## Density and lattice parameter a of crystals of space group P-43m that contain sulfur: calculated values

I calculated the density and lattice parameter a of 6 crystals of space group P-43m that contain sulfur with PET-OMat-S, using UPET 0.3.1, and the values are collected below. Unlike the other columns, the mean atomic mass follows directly from the formula.

| crystal | density (g/cm³) | a (Å) | mean atomic mass (u) |
|---|---|---|---|
| Hg4Se3S | 7.45 | 6.2034 | 133.9 |
| Cd4Se3S | 5.16 | 6.1392 | 89.8 |
| Zn4Se3S | 4.84 | 5.6659 | 66.3 |
| Zn3BeS4 | 3.71 | 5.3032 | 41.7 |
| Sc3BePS4 | 2.81 | 5.6363 | 33.7 |
| Li3CrS4 | 1.61 | 5.9227 | 25.1 |

At the top of the range in density is Hg4Se3S with 7.45 g/cm³, at the bottom Li3CrS4 with 1.61 g/cm³. Sorted by density, the crystals stand in exactly the same order as sorted by mean atomic mass. I see a steady rise in the density along Zn4Se3S 4.84 g/cm³, Cd4Se3S 5.16 g/cm³, Hg4Se3S 7.45 g/cm³, a series in which one element moves down its group.